## Results for films with (11-20) faces: work function and density of states near the Fermi level

Each of the 19 films with (11-20) faces in the table has its work function and density of states near the Fermi level listed, as calculated with LDA in GPAW. These calculations start from structures that had already been relaxed with PBE.

```
crystal,crystal structure,film,work function (eV),DOS within 0.2 eV of the Fermi level (states/eV per atom)
Sb(11-20),R-3m,4.4 Å,4.38,0.3
Ge2PbC(11-20),P-6m2,5.9 Å,4.25,0.4
SrCaMg2(11-20),–,"7 Å, Sr at the surface",2.54,1.0
Bi(11-20),R-3m,13.7 Å,4.34,0.3
TiMnSb2(11-20),P-3m1,4.0 Å,5.12,0.6
Mo2N(11-20),R-3m,4.4 Å,4.34,0.8
Ir(11-20),hcp,8.3 Å,5.41,1.2
CoAg(11-20),WC type,5.4 Å,4.61,1.4
ZnNiSe2(11-20),R-3m,5.4 Å,5.02,0.7
PdTe(11-20),NiAs type,8.4 Å,5.12,0.5
MoC(11-20),WC type,7.3 Å,4.57,0.5
RuMo(11-20),WC type,8.3 Å,4.47,1.0
TiBeB(11-20),P-6m2,4.9 Å,4.51,0.7
CuSi2P3(11-20),P3m1,5.6 Å,5.15,0.4
TiMoC(11-20),P3m1,7.5 Å,3.83,0.8
AlCo(11-20),R-3m,4.1 Å,4.20,1.4
NbN(11-20),WC type,5.9 Å,4.29,0.7
Al4AuPd(11-20),R-3m,8.5 Å,4.67,0.4
GeSn(11-20),NiAs type,8.2 Å,4.50,0.6
```

The largest work function in the table belongs to Ir(11-20), at 5.41 eV. At the other end is SrCaMg2(11-20), with 2.54 eV. Sorting the crystals by density of states near the Fermi level leaves the work functions without a clear trend.